### Computed effective hole mass, maximum zone-centre phonon frequency without LO shift and minimum optical phonon frequency for crystals of space group R3

Calculated values of effective hole mass, maximum zone-centre phonon frequency without LO shift and minimum optical phonon frequency for 10 crystals of space group R3 are collected in the table. All calculations used PBE and were run in Quantum ESPRESSO.

| crystal | hole mass (mₑ) | max. phonon at Γ, no LO shift (cm⁻¹) | min. optical phonon at Γ (cm⁻¹) |
|---|---|---|---|
| NaLiNb2S6 | 1.247 | 443.1 | 62.73 |
| Mg2ZrTiS6 | 0.632 | 347.6 | 90.46 |
| LuAl2GaO6 | 1.655 | 670.5 | 139.98 |
| NaLiTa2Se6 | 0.563 | 265.1 | 39.47 |
| Al3GaS6 | 0.660 | 385.2 | 107.95 |
| NaLiTa2S6 | 1.020 | 454.6 | 61.21 |
| Al5GaN6 | 0.682 | 701.9 | 198.29 |
| AlGa3O6 | 1.512 | 668.7 | 157.47 |
| NaLiNb2Se6 | 0.668 | 269.7 | 38.86 |
| ScAl2GaO6 | 1.709 | 679.3 | 181.47 |

The smallest effective hole mass, 0.563 mₑ, belongs to NaLiTa2Se6, and the largest, 1.709 mₑ, to ScAl2GaO6. Crystals with a larger effective hole mass tend to have a higher maximum zone-centre phonon frequency without LO shift as well. Compared with Al5GaN6, AlGa3O6 has a larger effective hole mass (1.512 mₑ against 0.682 mₑ) but a lower maximum zone-centre phonon frequency without LO shift (668.7 cm⁻¹ against 701.9 cm⁻¹), contrary to the trend.